# Density of states near the Fermi level and work function across a set of films that contain copper

The table lists the density of states near the Fermi level and work function of 15 films that contain copper, all calculated with WC in SIESTA. Structures used here come from an earlier relaxation with PBEsol.

```
crystal         crystal structure                     film  DOS within 0.2 eV of the Fermi level (states/eV per atom)  work function (eV)
CoNi2Cu(110)                 Pmm2                    4.0 Å                                                       1.22                 5.1
NiCu(110)                    C2/m                    7.1 Å                                                       1.21                 4.3
CoCu(11-20)               WC type                    6.1 Å                                                       1.12                 4.4
Ti2CuAu(110)                 P4mm                    6.8 Å                                                       1.02                 4.2
TiNbCu4(110)                 Amm2                    3.8 Å                                                       0.88                 3.5
AlCoCu(110)                  I4mm                    8.0 Å                                                       0.83                 4.6
Ni3Cu4Ag2(010)                  –  11 Å, Ag at the surface                                                       0.74                 4.7
ZrCuSiAs(100)              P4/nmm                    5.5 Å                                                       0.60                 4.5
Al2Ni3Cu4(010)                  –  11 Å, Al at the surface                                                       0.55                 4.5
CuAuSb(010)                  Pmm2                    6.3 Å                                                       0.54                 4.6
MnCu2Sn(001)                 Cmcm                    4.3 Å                                                       0.53                 4.3
CoCuSi2(010)               Pmc2_1                   11.3 Å                                                       0.48                 3.9
In2CuAu3(110)                P4mm                    7.5 Å                                                       0.39                 4.5
ZnCu6(11-20)                 R-3m                    5.1 Å                                                       0.35                 4.3
CuAu3(311)             Cu3Au type                    7.2 Å                                                       0.26                 4.8
```

Among these crystals, CoNi2Cu(110) has the largest work function, at 5.1 eV, while TiNbCu4(110) has the smallest, at 3.5 eV. Across this set, the work function does not follow the density of states near the Fermi level in any clear way.